Net spin moment per atom and minimum optical phonon frequency for crystals of space group Fm-3m: calculated values

For 11 crystals of space group Fm-3m, the net spin moment per atom and minimum optical phonon frequency were calculated with PBEsol, using the unnamed code, and are collected in the following table.

```
crystal    net moment per atom (μB)  min. optical phonon at Γ (cm⁻¹)
K3CeF6                         0.09                          -107.74
La2TiMnO6                      0.10                          -142.66
Ba2TiRuO6                      0.20                           128.26
Cs2OsBr6                       0.22                            43.22
Na2OsBr6                       0.22                           -58.85
Ba2ScRuO6                      0.27                           116.42
Ba2FePbO6                      0.34                            43.94
Ti3Sn                          0.38                           159.48
Ni7Au                          0.50                           104.68
Ba2TaFeO6                      0.50                           119.62
Fe3Sn                          1.53                           179.15
```

- The highest minimum optical phonon frequency in the table is found for Fe3Sn (179.15 cm⁻¹), and the lowest for La2TiMnO6 (-142.66 cm⁻¹).
- A tendency can be seen for the net spin moment per atom to be larger where the minimum optical phonon frequency is higher.
- This does not hold for Ba2TiRuO6 and Ba2FePbO6. The minimum optical phonon frequency of Ba2TiRuO6 is higher (128.26 cm⁻¹ against 43.94 cm⁻¹), but its net spin moment per atom is smaller, at 0.20 μB against 0.34 μB.

Where a phonon frequency is listed as negative in the table, an imaginary frequency is meant. The structure in question is therefore not stable in this form.